Below are calculated density and mean nearest-neighbour distance for 10 crystals that contain titanium. Method: PBEsol, program: GPAW. No calculation is behind the mean atomic mass. It is read off the formula.

| crystal | structure | density (g/cm³) | mean atomic mass (u) | mean nearest-neighbour distance (Å) |
|---|---|---|---|---|
| TiAl6Mo | Cmmm | 4.2 | 38.21 | 2.678 |
| SrTiNiAs2 | I-4m2 | 5.8 | 68.80 | 2.614 |
| Ti3TaSi4 | Pm | 6.2 | 54.61 | 2.474 |
| Ti2Mo2Si3Ge | Pm | 6.2 | 55.56 | 2.566 |
| LaTiAlPbO6 | F-43m | 7.5 | 51.70 | 2.072 |
| TiNbCu2 | P2/m | 7.9 | 66.97 | 2.647 |
| Ti4Cu3Ir | P4/mmm | 8.4 | 71.79 | 2.637 |
| TiRh | CsCl type | 8.6 | 75.39 | 2.665 |
| Ti3Al2W3C4 | P3m1 | 9.2 | 66.43 | 2.215 |
| TiTa3 | R-3m | 14.1 | 147.68 | 2.823 |

The highest density belongs to TiTa3 (14.1 g/cm³), the lowest to TiAl6Mo (4.2 g/cm³). Crystals with a higher density mostly have a higher mean atomic mass as well, though not in every case. LaTiAlPbO6 and SrTiNiAs2 go against this. LaTiAlPbO6 has the higher density of the two (7.5 g/cm³ against 5.8 g/cm³), yet its mean atomic mass is lower: 51.70 u against 68.80 u. SrTiNiAs2 comes out less dense than LaTiAlPbO6 despite its heavier atoms. This follows from the volume per atom: 19.595 Å³ for SrTiNiAs2, 11.426 Å³ for LaTiAlPbO6. With density equal to mass over volume per atom, the extra room wins. The same thing happens with Ti3Al2W3C4 and Ti4Cu3Ir. With 9.2 g/cm³, Ti3Al2W3C4 has the higher density (against 8.4 g/cm³ for Ti4Cu3Ir), but its mean atomic mass is lower: 66.43 u against 71.79 u. Density is mean atomic mass over volume per atom. For Ti4Cu3Ir the atoms are heavier than for Ti3Al2W3C4, but the volume per atom is larger too, 14.156 Å³ against 12.032 Å³, and by enough to make Ti4Cu3Ir the less dense of the two.